Values of distance to the site's neighbours and substitution energy are given for 7 point defects in crystals that contain sulfur. They were obtained from PBEsol calculations run in VASP.

| crystal | crystal structure | defect | mean distance to neighbours (Å) | substitution energy (eV) |
|---|---|---|---|---|
| Mg2Zn2SeS3 | P3m1 | Br-doped, +1.6% biaxial strain in the (0001) plane, cell of 32 atoms | 2.669 | 1.4 |
| Zn6TeSeS4 | P3m1 | Bi-doped, cell of 48 atoms | 2.614 | 1.4 |
| Zn3SeS2 | Imm2 | Ga-doped, cell of 30 atoms | 2.474 | 1.5 |
| TiSn3Se4S4 | Cm | P-doped, cell of 24 atoms | 2.388 | 1.5 |
| ScS | rock salt | N-doped, cell of 32 atoms | 2.292 | 0.4 |
| MgCo2S4 | spinel | P-doped, cell of 28 atoms | 2.287 | 1.2 |
| Zr2CS | P6_3/mmc | Hf-doped, cell of 32 atoms | 2.277 | 0.1 |

The table shows a broad positive relation between distance to the site's neighbours and substitution energy: a larger distance to the site's neighbours usually accompanies a higher substitution energy. The trend does not hold for Br-doped Mg2Zn2SeS3 relative to Ga-doped Zn3SeS2: distance to the site's neighbours 2.669 Å against 2.474 Å, substitution energy 1.4 eV against 1.5 eV. The crystal with the larger distance to the site's neighbours thus has the lower substitution energy. The distance to the site's neighbours of N-doped ScS, 2.292 Å, is close to that of P-doped MgCo2S4, 2.287 Å. Their substitution energy differs markedly, 0.4 eV against 1.2 eV. The defects are neutral. Their energies refer to atoms exchanged with the pure elements.